This table holds calculated density of states near the Fermi level and defect formation energy for 12 point defects in crystals that contain carbon. The method was PBE, run in VASP.

| crystal | crystal structure | defect | DOS within 0.4 eV of the Fermi level (states/eV per atom) | defect formation energy (eV) |
|---|---|---|---|---|
| Zr4MoC5 | R-3m | Mo-on-Zr antisite (site 1 of 2), cell of 30 atoms | 0.292 | 2.14 |
| Si4GeC3 | P-43m | Ge interstitial, cell of 33 atoms | 0.100 | 2.91 |
| W2MoC3 | P-6m2 | Mo-on-W antisite, cell of 24 atoms | 0.189 | 0.01 |
| Si2C | Imm2 | Si vacancy (next to 2 C), cell of 29 atoms | 0.038 | 0.30 |
| Hf4C3N | R-3m | N vacancy, cell of 31 atoms | 0.182 | 3.36 |
| Hf2Mo2C3 | R3m | Hf-on-Mo antisite (3-fold site), cell of 28 atoms | 0.469 | -0.83 |
| Zr3CN2 | C2/m | N vacancy (site 3 of 3), cell of 23 atoms | 0.307 | 3.26 |
| Ti3NbAl2C2 | P3m1 | Nb interstitial, cell of 33 atoms | 0.479 | 3.82 |
| Zr8CN7 | C2/m | Zr vacancy (site 2 of 4), cell of 31 atoms | 0.275 | 3.03 |
| TiTaNbC3 | P3m1 | Ti-on-Nb antisite, cell of 24 atoms | 0.321 | -0.71 |
| TaMoC2 | P-6m2 | H interstitial, cell of 37 atoms | 0.460 | -0.09 |
| Nb2CN | Imm2 | N vacancy, cell of 31 atoms | 0.490 | 3.27 |

In density of states near the Fermi level, the N vacancy in Nb2CN leads the table with 0.490 states/eV per atom. The Si vacancy in Si2C comes last with 0.038 states/eV per atom. No clear trend links the defect formation energy to the density of states near the Fermi level in these crystals. Of the crystals listed, 3 contain niobium. Their density of states near the Fermi level averages 0.430 states/eV per atom, against 0.257 states/eV per atom for the others.